Computed longitudinal speed of sound, volume per atom and Young's modulus for crystals that contain titanium

The table lists the longitudinal speed of sound, volume per atom and Young's modulus of 10 crystals that contain titanium, calculated with PET-OMAD-S in UPET 0.3.1.

| crystal | longitudinal speed of sound (km/s) | volume per atom (Å³) | Young's modulus (GPa) |
|---|---|---|---|
| Hf2Ti2VN5 (R-3m) | 6.96 | 9.96 | 378 |
| TiTaSi2C4 (P3m1) | 7.21 | 11.95 | 215 |
| TiMoSiGe (P-6m2) | 5.87 | 15.17 | 165 |
| HfTi2MoC4 (C2/m) | 7.44 | 10.50 | 388 |
| Ti2MoCN2 (I4/mmm) | 8.40 | 9.65 | 389 |
| TiTaWC3 (I4mm) | 6.54 | 10.38 | 406 |
| TiWC (I-4m2) | 5.53 | 12.57 | 235 |
| ZrTi2B6 (R-3m) | 10.12 | 9.03 | 505 |
| TiSi2C3 (I-4m2) | 9.23 | 11.22 | 202 |
| TiTa2NbSi4 (Pmm2) | 5.56 | 15.37 | 179 |

- The longitudinal speed of sound ranges from 5.53 km/s for TiWC to 10.12 km/s for ZrTi2B6.
- The table shows volume per atom and longitudinal speed of sound moving in opposite directions: where the volume per atom is larger, the longitudinal speed of sound is mostly lower.
- The tendency does not hold for TiSi2C3 and Hf2Ti2VN5. Although TiSi2C3 has a larger volume per atom (11.22 Å³, against 9.96 Å³ for Hf2Ti2VN5), its longitudinal speed of sound of 9.23 km/s is higher than the 6.96 km/s of Hf2Ti2VN5.
- A further exception concerns TiTaSi2C4 and TiTaWC3. TiTaSi2C4 has the larger volume per atom (11.95 Å³ against 10.38 Å³), yet its longitudinal speed of sound (7.21 km/s) is higher than that of TiTaWC3 (6.54 km/s).